Computed volume per atom and density across crystals of space group P4/mmm

Below are 12 crystals of space group P4/mmm with their volume per atom and density, as calculated in UPET 0.3.1 with PET-MAD-S 1.6. Keep in mind that the mean atomic mass is worked out from the formula alone.

<table>
<tr><th>crystal</th><th>volume per atom (Å³)</th><th>mean atomic mass (u)</th><th>density (g/cm³)</th></tr>
<tr><td>Al5AuW2</td><td>15.28</td><td>87</td><td>9.50</td></tr>
<tr><td>VAl</td><td>14.11</td><td>39</td><td>4.59</td></tr>
<tr><td>MgPbF4</td><td>13.37</td><td>51</td><td>6.37</td></tr>
<tr><td>SiPbB12</td><td>10.17</td><td>26</td><td>4.26</td></tr>
<tr><td>CaHgF4</td><td>13.89</td><td>53</td><td>6.31</td></tr>
<tr><td>Sc2BN3</td><td>10.36</td><td>24</td><td>3.81</td></tr>
<tr><td>LiAlAg2</td><td>15.59</td><td>62</td><td>6.65</td></tr>
<tr><td>TiW3</td><td>16.05</td><td>150</td><td>15.50</td></tr>
<tr><td>BaHfAl2O6</td><td>10.40</td><td>47</td><td>7.44</td></tr>
<tr><td>La3Ti2AlO9</td><td>11.72</td><td>46</td><td>6.46</td></tr>
<tr><td>TiTaC2</td><td>10.68</td><td>63</td><td>9.83</td></tr>
<tr><td>SrHfBi2Sb4</td><td>28.08</td><td>146</td><td>8.66</td></tr>
</table>

- There is a rough trend that the mean atomic mass is higher where the volume per atom is larger.
- VAl and TiTaC2 go the other way. Although the volume per atom of VAl (14.11 Å³) is larger than that of TiTaC2 (10.68 Å³), the mean atomic mass of VAl (39 u) is lower than that of TiTaC2 (63 u).
- The largest volume per atom in the table belongs to SrHfBi2Sb4 (28.08 Å³), the smallest volume per atom to SiPbB12 (10.17 Å³).